# Calculated volume per atom, density, Poisson's ratio and bulk modulus of crystals of four elements

The table lists the volume per atom, density, Poisson's ratio and bulk modulus of 7 crystals of four elements, calculated with Stillinger-Weber in LAMMPS 22 Jul 2025.

```
crystal      structure  volume per atom (Å³)  density (g/cm³)  Poisson's ratio  bulk modulus (GPa)
CdHg4Te4Se          P1                  32.5              7.7             0.34                44.1
Zn2CdHg3Te6       P3m1                  31.8              7.0             0.34                46.4
ZnCdHg2Te4       P-42m                  32.4              7.0             0.33                45.1
Zn2CdHgSe4         R3m                  25.2              6.3             0.31                59.7
Cd4TeSe2S           P1                  28.4              5.6             0.26                52.1
ZnCd3Se3S          R3m                  25.7              5.4             0.26                59.4
Zn4Te2SeS           P1                  24.9              5.2             0.32                81.9
```

Of the crystals listed, 3 contain sulfur. Their mean Poisson's ratio is 0.28, while that of the others is 0.33. The Poisson's ratio generally follows the density. A higher density usually comes with a higher Poisson's ratio, though not in every case. The trend does not hold everywhere. Compared with Zn4Te2SeS, Cd4TeSe2S has a higher density (5.6 g/cm³ against 5.2 g/cm³), but its Poisson's ratio is lower (0.26 against 0.32).